**Density and volume per atom of crystals that contain sulfur**

For 8 crystals that contain sulfur, the density and volume per atom given below were calculated with PET-OMat-S using UPET 0.3.1. The mean atomic mass follows directly from the composition and is not a result of the calculations.

```
crystal           density (g/cm³)  volume per atom (Å³)  mean atomic mass (u)
Zn5HgTe5S (Cm)                5.7                 29.01                 99.80
CdAg2SnTe3S (P1)              5.6                 32.22                107.71
GeSnTeS (Cm)                  5.3                 27.32                 87.75
GaInAg2S4 (I-4)               4.6                 23.64                 66.07
Zn3CdTeS3 (Pmm2)              4.6                 23.85                 66.54
ZrSn3S8 (R-3m)                4.0                 24.35                 58.65
MgZn4SeS4 (R3m)               3.8                 21.45                 49.30
ScCuS2 (P-4m2)                3.4                 21.15                 43.16
```

Among these crystals the volume per atom is largest for CdAg2SnTe3S (32.22 Å³) and smallest for ScCuS2 (21.15 Å³). The mean atomic mass broadly follows the volume per atom: crystals whose volume per atom is larger mostly have a higher mean atomic mass. The tendency does not hold for ZrSn3S8 and GaInAg2S4: the volume per atom of ZrSn3S8 is larger (24.35 Å³ against 23.64 Å³), while its mean atomic mass is lower (58.65 u against 66.07 u).